Outward shift of the neighbours, maximum shift of a host atom, maximum gap near the Fermi level and defect formation energy for a set of point defects in crystals that contain aluminium

Below are 8 point defects in crystals that contain aluminium with their outward shift of the neighbours, maximum shift of a host atom, maximum gap near the Fermi level and defect formation energy, as calculated using the unnamed plane-wave code with PBEsol.

```
crystal,crystal structure,defect,mean outward shift of neighbours (Å),max. shift of a host atom (Å),max. gap near the Fermi level (eV),defect formation energy (eV)
GaAlSb2,P3m1,"Al-on-Ga antisite, cell of 36 atoms",0.013,0.013,0.244,0.0
Sc3AlN4,C2/m,"N vacancy (next to 1 Al and 5 Sc), cell of 31 atoms",0.075,0.106,0.528,3.5
Sc2Al2InN5,R3m,"Al-on-In antisite, cell of 40 atoms",-0.127,0.130,0.814,-2.8
ScAl2InN4,P3m1,"In-on-Sc antisite, cell of 32 atoms",0.056,0.113,1.401,3.6
Ti2AlCuO6,R3,"Al vacancy, cell of 39 atoms",0.192,0.243,1.533,6.4
AlGaO3,C2/m,"O vacancy (next to 1 Al and 3 Ga), cell of 29 atoms",-0.053,0.161,2.562,5.9
AlGa3O6,Cm,"Ga-on-Al antisite, cell of 40 atoms",0.059,0.078,2.590,2.9
Al2GaInO6,R3,"Al vacancy (site 2 of 2), cell of 39 atoms",0.213,0.360,2.672,11.0
```

Where defect formation energy is higher, maximum shift of a host atom is usually larger too. Against the tendency, the N vacancy in Sc3AlN4 shows a higher defect formation energy than the Al-on-In antisite in Sc2Al2InN5 (3.5 eV vs. -2.8 eV), while its maximum shift of a host atom is smaller (0.106 Å vs. 0.130 Å).

All defects are taken as neutral. Their energies refer to atoms exchanged with the pure elements.